## Computed lattice parameter a, density and formation energy of crystals of space group Pa-3 that contain antimony

The values in the table were obtained from PET-OMAD-S calculations in UPET and cover the lattice parameter a, density and formation energy of 6 crystals of space group Pa-3 that contain antimony.

| crystal | a (Å) | density (g/cm³) | formation energy (eV/atom) |
|---|---|---|---|
| PtSb2 | 6.4621 | 10.80 | -0.486 |
| AuSb2 | 6.6724 | 9.85 | -0.087 |
| WSb2 | 6.6403 | 9.69 | 0.798 |
| PdSb2 | 6.4658 | 8.60 | -0.370 |
| SiSb2 | 6.6276 | 6.20 | 0.203 |
| LiSb2 | 6.5021 | 6.05 | 0.047 |

The lattice parameter a ranged from 6.4621 Å for PtSb2 to 6.6724 Å for AuSb2, so these two crystals had the smallest and the largest lattice parameter a in the set. Across the table, the lattice parameter a was generally larger for crystals whose formation energy was higher. Comparing SiSb2 with AuSb2 went against the tendency: the formation energy of SiSb2 was higher (0.203 eV/atom against -0.087 eV/atom), yet its lattice parameter a was smaller (6.6276 Å against 6.6724 Å).